# Computed band gap, electron affinity and ionisation energy of films with (11-20) faces

The table below lists the band gap, electron affinity and ionisation energy of 11 films with (11-20) faces, all calculated with PW91 in SIESTA. The geometries came from an earlier relaxation with PBE.

```
crystal            crystal structure    film  band gap (eV)  electron affinity (eV)  ionisation energy (eV)
NaHClF(11-20)                    R3m   8.1 Å            5.1                   2.017                    7.11
Li2TaSbO6(11-20)                 R-3  10.4 Å            2.1                   4.962                    7.09
MgZn2SeS2(11-20)                P3m1   7.9 Å            2.7                   3.317                    6.03
Cd5Te2Se2S(11-20)                R3m   4.5 Å            2.2                   3.569                    5.74
ZnSiN2(11-20)                    R3m   6.2 Å            1.5                   4.065                    5.56
Al2PN(11-20)                    P3m1   5.2 Å            1.4                   3.862                    5.27
GaInP2(11-20)                    R3m   8.1 Å            1.4                   3.787                    5.20
AlBN2(11-20)                    P3m1   7.2 Å            2.5                   2.508                    4.98
AlInSbAs(11-20)                  R3m   6.5 Å            0.3                   4.568                    4.84
InBPN(11-20)                    P3m1  10.1 Å            0.4                   4.221                    4.58
CaHCl(11-20)                P6_3/mmc   5.8 Å            2.9                   1.434                    4.33
```

A larger band gap tended to go with a smaller electron affinity in this set. The tendency did not hold for Li2TaSbO6(11-20) and Al2PN(11-20). Although the band gap of Li2TaSbO6(11-20) was larger (2.1 eV, compared with 1.4 eV), its electron affinity came out larger (4.962 eV, compared with 3.862 eV). Averaged over the 3 crystals that contain indium, the band gap was 0.7 eV. For the other crystals, the mean was 2.5 eV. The largest band gap in the table was found for NaHClF(11-20) (5.1 eV), the smallest band gap for AlInSbAs(11-20) (0.3 eV).